## Calculated density, minimum direct gap, mean nearest-neighbour distance and maximum zone-centre phonon frequency without LO shift for crystals that contain selenium

The table below lists the density, minimum direct gap, mean nearest-neighbour distance and maximum zone-centre phonon frequency without LO shift of 7 crystals that contain selenium. All values were calculated with rVV10 in the unnamed plane-wave code.

```
crystal    structure  density (g/cm³)  minimum direct gap (eV)  mean nearest-neighbour distance (Å)  max. phonon at Γ, no LO shift (cm⁻¹)
H16Se2C11        P-1            1.889                      1.4                                1.196                                  3030
SeC            P2_13            2.913                      1.6                                1.706                                   938
As2Se3          C2/m            5.126                      0.5                                2.559                                   227
Ge4Se3S           Pm            4.759                      1.1                                2.568                                   270
WSe2          P6_3mc            8.798                      1.4                                2.574                                   290
Sn3Se2S4       P-3m1            4.797                      0.8                                2.667                                   315
ScSbTe2Se        R3m            5.489                      0.9                                2.892                                   231
```

ScSbTe2Se had the largest mean nearest-neighbour distance of all the crystals, 2.892 Å, whereas the mean nearest-neighbour distance of H16Se2C11 was the smallest, 1.196 Å. I found that a larger mean nearest-neighbour distance usually went together with a higher density.

This did not hold for Ge4Se3S and As2Se3. The mean nearest-neighbour distance of Ge4Se3S was larger, 2.568 Å against 2.559 Å, yet its density was lower, 4.759 g/cm³ against 5.126 g/cm³. Although the mean nearest-neighbour distance of As2Se3 (2.559 Å) was very close to that of WSe2 (2.574 Å), the density was clearly different: 5.126 g/cm³ for As2Se3 and 8.798 g/cm³ for WSe2.